**Calculated effective hole mass, effective electron mass and minimum direct gap of crystals of space group P3m1 that contain selenium**

For 15 crystals of space group P3m1 that contain selenium we calculated the effective hole mass, effective electron mass and minimum direct gap with LDA, using GPAW, and collected the results in the table below. The atomic positions and cell shapes were taken from a prior relaxation with PBEsol. Keep in mind that the mean atomic mass is fixed by the formula alone and is not a calculated result.

```
crystal     hole mass (mₑ)  mean atomic mass (u)  electron mass (mₑ)  minimum direct gap (eV)
Cd2SeS               0.186                  84.0                 0.1                      0.5
MgCd2Te2Se           0.188                  97.2                 0.1                      0.7
Cd6SeS5              0.292                  76.1                 0.1                      0.6
Zn2Cd2SeS3           0.283                  66.3                 0.1                      0.6
MgCdSe2              0.309                  73.7                 0.1                      1.2
Zn3Cd3SeS5           0.315                  64.4                 0.1                      1.0
MgZnSe2              0.312                  61.9                 0.1                      1.5
BeCdSeS              0.325                  58.1                 0.1                      0.9
Mg3Cd3SeS5           0.487                  54.1                 0.2                      1.5
Be3Cd3SeS5           0.537                  50.3                 0.2                      1.5
Zn2Be2SeS3           0.484                  40.5                 0.2                      2.8
ZnBe3Se2S2           0.486                  39.3                 0.3                      3.1
ZnPbSe2              0.428                 107.6                 0.3                      1.2
ZnPb3Se2S2           0.547                 113.6                 0.5                      1.4
ZnPbSeS              0.705                  95.9                 0.6                      1.1
```

Across the table, a larger effective electron mass tends to go with a larger effective hole mass. ZnPbSe2 and Mg3Cd3SeS5 are an example where the tendency fails: the effective electron mass of ZnPbSe2 is larger (0.3 mₑ against 0.2 mₑ), and still its effective hole mass, 0.428 mₑ, is smaller than the 0.487 mₑ found for Mg3Cd3SeS5. Likewise, the effective electron mass of ZnBe3Se2S2 (0.3 mₑ) is larger than the effective electron mass of Be3Cd3SeS5 (0.2 mₑ), whereas the effective hole mass of ZnBe3Se2S2 (0.486 mₑ) is smaller than that of Be3Cd3SeS5 (0.537 mₑ). Of the crystals listed, ZnPbSeS has the largest effective hole mass (0.705 mₑ) and Cd2SeS the smallest (0.186 mₑ). The mean effective hole mass is 0.560 mₑ among the 3 crystals that contain lead and 0.350 mₑ among the others. Keep in mind that these calculations say nothing about whether each crystal can be made. Some have never been made and exist only on paper.